We calculated the volume per atom, formation energy and density of 7 crystals of space group P3m1 with r2SCAN, using the unnamed plane-wave code, and collected the results in the table. Mean atomic masses were taken from the formulas, not from the calculations.

```
crystal	volume per atom (Å³)	mean atomic mass (u)	formation energy (eV/atom)	density (g/cm³)
MoC	11.95	54	0.1274	7.503
ScAlIn4As4N2	22.70	72	-0.3654	5.236
CdCu2HgS4	21.07	71	-0.3253	5.599
AlInSbAs	28.89	85	-0.3477	4.864
Hg6TeSe5	30.56	144	-0.2319	7.816
CaGeCO	17.08	35	0.0000	3.420
PdPtSnBi	21.49	157	-0.4080	12.155
```

In most cases a crystal with a higher mean atomic mass than another has a lower formation energy. One pair that goes against it is Hg6TeSe5 (mean atomic mass 144 u, formation energy -0.2319 eV/atom) and ScAlIn4As4N2 (mean atomic mass 72 u, formation energy -0.3654 eV/atom). Hg6TeSe5 has the higher mean atomic mass, yet its formation energy is higher. MoC has the highest formation energy, 0.1274 eV/atom, and PdPtSnBi the lowest, -0.4080 eV/atom. Not all of these crystals may be possible to make, and calculations of this kind cannot decide that. Some exist only on paper.